### Results for crystals that contain selenium: band gap and density

The table lists the band gap and density of 12 crystals that contain selenium, calculated with PBEsol in VASP. No calculation is needed for the mean atomic mass, which follows from the formula.

| crystal | band gap (eV) | density (g/cm³) | mean atomic mass (u) |
|---|---|---|---|
| InSe (NiAs type) | 0.0 | 6.5 | 96.9 |
| CaSe3 (Pmm2) | 0.0 | 4.5 | 69.2 |
| Cd6Sn2TeSe7 (Pm) | 0.0 | 6.9 | 99.5 |
| Mn2PbTe2Se (Imm2) | 0.0 | 5.5 | 108.5 |
| GaInTl2Se4 (P2/m) | 0.0 | 7.5 | 113.6 |
| MgZnHg2Se4 (C2) | 0.3 | 6.3 | 100.8 |
| LiLaW2Se8 (I-4) | 0.4 | 6.0 | 95.4 |
| OsSbSe (P2_1/c) | 1.1 | 10.9 | 130.3 |
| Mg4Se3O (R3m) | 1.3 | 3.3 | 43.8 |
| Mg2Zn2SeS3 (R3m) | 1.7 | 3.4 | 44.3 |
| CuSeCN (R3m) | 1.8 | 3.6 | 42.1 |
| Na6Se2ClO8F (Fm-3m) | 3.8 | 2.8 | 26.6 |

The band gap and the mean atomic mass tend to move in opposite directions. Where the band gap is larger, the mean atomic mass is mostly lower. One exception is OsSbSe against InSe: OsSbSe has the larger band gap (1.1 eV against 0.0 eV), yet its mean atomic mass is higher (130.3 u against 96.9 u). Some of these crystals exist only on paper, and calculations of this kind do not show which ones can be made.